Listed below are 7 point defects in crystals that contain lanthanum with their density of states near the Fermi level and outward shift of the neighbours, all calculated with r2SCAN+D3(BJ) in the unnamed code.

| crystal | crystal structure | defect | DOS within 0.4 eV of the Fermi level (states/eV per atom) | mean outward shift of neighbours (Å) |
|---|---|---|---|---|
| LaIrSi3 | I4mm | Si vacancy (5-fold site), cell of 44 atoms | 0.30 | 0.15 |
| LaCu7O12 | Im-3 | Cu vacancy (6-fold site), cell of 39 atoms | 0.40 | 0.11 |
| LaSb | rock salt | La vacancy, cell of 31 atoms | 0.34 | 0.03 |
| La2Al2I | P6_3/mmc | La vacancy, cell of 29 atoms | 0.46 | 0.00 |
| La4InTe3 | I4/mmm | Te vacancy (site 1 of 2), cell of 31 atoms | 0.53 | -0.03 |
| Th3LaZn2 | Fmm2 | La vacancy, cell of 23 atoms | 1.10 | -0.04 |
| La2C3 | I-43d | C vacancy, cell of 39 atoms | 0.52 | -0.29 |

Across the table, density of states near the Fermi level mostly falls as outward shift of the neighbours increases, so a larger outward shift of the neighbours tends to mean a lower density of states near the Fermi level. The Cu vacancy in LaCu7O12 and the La vacancy in LaSb run against this tendency: the Cu vacancy in LaCu7O12 has the larger outward shift of the neighbours of the two (0.11 Å against 0.03 Å), yet its density of states near the Fermi level is higher (0.40 states/eV per atom against 0.34 states/eV per atom). Among all entries, the La vacancy in Th3LaZn2 shows the highest density of states near the Fermi level (1.10 states/eV per atom) and the Si vacancy in LaIrSi3 the lowest (0.30 states/eV per atom).